## Crystals of space group Imm2: calculated density and lattice thermal conductivity at 300 K

The density and lattice thermal conductivity at 300 K given here for 8 crystals of space group Imm2 were obtained by calculation, with PET-OMAD-S as the method and UPET 0.3.1 as the code.

| crystal | density (g/cm³) | lattice thermal conductivity at 300 K (W/(m K)) |
|---|---|---|
| ZnCdHgTe3 | 6.54 | 1.4 |
| MgCd2SeS2 | 4.32 | 6.8 |
| Ga5Sb3As2 | 5.51 | 15.8 |
| MgCd2Te3 | 5.15 | 4.7 |
| Cd2HgSeS2 | 6.05 | 1.8 |
| Al2GaAs3 | 4.22 | 35.2 |
| Si9Pb | 3.55 | 20.2 |
| ZnCd2SeS2 | 5.03 | 9.8 |

Of the crystals in the table, ZnCdHgTe3 has the highest density, at 6.54 g/cm³, and Si9Pb the lowest density, at 3.55 g/cm³. In general, a higher density goes along with a lower lattice thermal conductivity at 300 K in these crystals, with some exceptions. Not every pair fits the tendency. The density of Ga5Sb3As2 (5.51 g/cm³) is higher than that of MgCd2SeS2 (4.32 g/cm³), but the lattice thermal conductivity at 300 K of Ga5Sb3As2, 15.8 W/(m K), is higher than the 6.8 W/(m K) found for MgCd2SeS2. For the 5 entries that contain cadmium, the density averages 5.42 g/cm³, compared with 4.43 g/cm³ for all other entries.